## Maximum gap near the Fermi level and maximum atomic spin moment for a set of point defects in crystals that contain oxygen

The table below lists the maximum gap near the Fermi level and maximum atomic spin moment of 18 point defects in crystals that contain oxygen. I calculate all values with HSE06 in Quantum ESPRESSO. The geometries are those relaxed with r2SCAN, a separate step with another method.

```
crystal,crystal structure,defect,max. gap near the Fermi level (eV),max. spin moment of an atom (μB)
CaCu2O2,I4_1/amd,25% Co,2.16,1.8
ZrSiO4,I4_1/a,"Zr vacancy, cell of 23 atoms",2.92,0.9
TiSiO4,F-43m,"V-doped, cell of 24 atoms",2.46,0.7
KLaTi2O6,P4/mmm,16.7% N,1.09,0.7
BaSrTi2O6,P4mm,16.7% N,1.02,0.7
Sc2TaNbO8,Immm,12.5% N,1.53,0.6
TiSi3O8,P2/m,12.5% N,2.69,0.6
Li2TiO3,C2/c,"Li-on-Ti antisite, cell of 36 atoms",2.11,0.6
Li2Ti6O13,C2/m,7.69% N,1.83,0.6
Ta3NbO10,Cm,10% N,2.61,0.6
Ba3MgNb2O9,P-3m1,"Ba vacancy (site 1 of 2), cell of 29 atoms",2.72,0.5
Ca3WO6,P2_1/c,8.33% Cl,2.81,0.4
MgSiP2O8,Amm2,"P vacancy (site 1 of 2), cell of 23 atoms",3.19,0.4
TiZn2O4,P4_322,"H interstitial, cell of 29 atoms",2.77,0.4
TiO2,P6_222,16.7% Br,3.38,0.3
Li3TaO4,I-43m,"Zn-doped, cell of 32 atoms",3.56,0.2
Sr3P2O8,R-3m,"Sr vacancy (6-fold site), cell of 51 atoms",6.69,0.1
Sr3V2O8,R-3m,"Sc-doped, cell of 52 atoms",4.49,0.1
```

Of all the crystals here, the Sr vacancy in Sr3P2O8 comes out with the largest maximum gap near the Fermi level (6.69 eV), while BaSrTi2O6 with 16.7% N has the smallest (1.02 eV). Crystals with a larger maximum atomic spin moment mostly have a smaller maximum gap near the Fermi level, though not without exception. The Zr vacancy in ZrSiO4 and Sc2TaNbO8 with 12.5% N go against this: the Zr vacancy in ZrSiO4 has the larger maximum atomic spin moment (0.9 μB against 0.6 μB), yet its maximum gap near the Fermi level is larger, 2.92 eV against 1.53 eV. I find the same kind of exception when I compare CaCu2O2 with 25% Co with KLaTi2O6 with 16.7% N. With 1.8 μB against 0.7 μB, CaCu2O2 with 25% Co has the larger maximum atomic spin moment, and still its maximum gap near the Fermi level is larger: 2.16 eV, where KLaTi2O6 with 16.7% N gives 1.09 eV. The mean maximum gap near the Fermi level is 4.07 eV among the crystals that contain strontium (there are 3) and 2.52 eV among the others.